Calculations with LDA in CP2K 2026.2 give the interlayer binding energy, mean nearest-neighbour distance and layer spacing of 10 sheets that contain selenium, collected in the table.

| crystal | form | binding energy of the two layers (J/m²) | mean nearest-neighbour distance (Å) | layer spacing (Å) |
|---|---|---|---|---|
| BiSbTeSe2 | parallel, Se over Te | 0.33 | 2.89 | 9.4510 |
| Bi2Se3 | parallel, Se over Se | 0.11 | 2.87 | 10.3964 |
| GeSb2Se4 | parallel, Se over Sb | 0.22 | 2.75 | 13.0732 |
| ScGe2SbSe5 | parallel, Se over Sb | 0.20 | 2.71 | 15.8125 |
| Sc2GeTe2Se2 | parallel, Se over Ge | 0.21 | 2.68 | 13.5223 |
| InSe | turned 180°, Se over Se | 0.08 | 2.62 | 9.0543 |
| MoTeSe | parallel, Te over a hollow | 0.26 | 2.58 | 6.6164 |
| TiTeSe | parallel, Se over Se | 0.27 | 2.58 | 6.2689 |
| TiSe2 | turned 180°, Se over Se | 0.15 | 2.51 | 6.5181 |
| MoSe2 | parallel, Se over Se | 0.11 | 2.51 | 7.0872 |

Crystals with a larger layer spacing tend to have a larger mean nearest-neighbour distance as well. ScGe2SbSe5 departs from this trend: its layer spacing of 15.8125 Å exceeds the 9.4510 Å of BiSbTeSe2, yet its mean nearest-neighbour distance of 2.71 Å is smaller than the 2.89 Å of BiSbTeSe2.